## Computed density and formation energy for crystals of space group R-3m that contain nitrogen

We calculated the density and formation energy of 19 crystals of space group R-3m that contain nitrogen with PBE as implemented in VASP 6.6.1, and the table that follows reports the values obtained. The volumes from PBE are usually slightly larger than measured, and the densities are correspondingly a little too low.

```
crystal     density (g/cm³)  formation energy (eV/atom)
Li2Pd3SN8              5.23                       0.816
Si3Pb3N8               8.13                       0.450
Mn2NCl                 5.21                      −0.200
TaMo3N4               10.49                      −0.252
TiCr3N                 6.27                      −0.271
Al3In2N5               6.16                      −0.470
Ca2N                   2.16                      −0.761
ScAl4Ga3N8             5.27                      −0.802
Nb3N2                  8.10                      −0.882
Ti5SnN8                4.86                      −1.003
Sc3Al4GaN8             4.50                      −1.255
MgZrN2                 5.14                      −1.389
Hf3NbN4               12.41                      −1.576
Zr2Hf2CN3             10.13                      −1.579
Sc7InN8                4.80                      −1.624
ZrTiN2                 6.37                      −1.703
Sc7AlN8                4.22                      −1.798
Y2Sc5N7                4.78                      −1.820
Hf2NO                 13.62                      −1.964
```

Comparing the density with the formation energy, we find no consistent pattern in these data.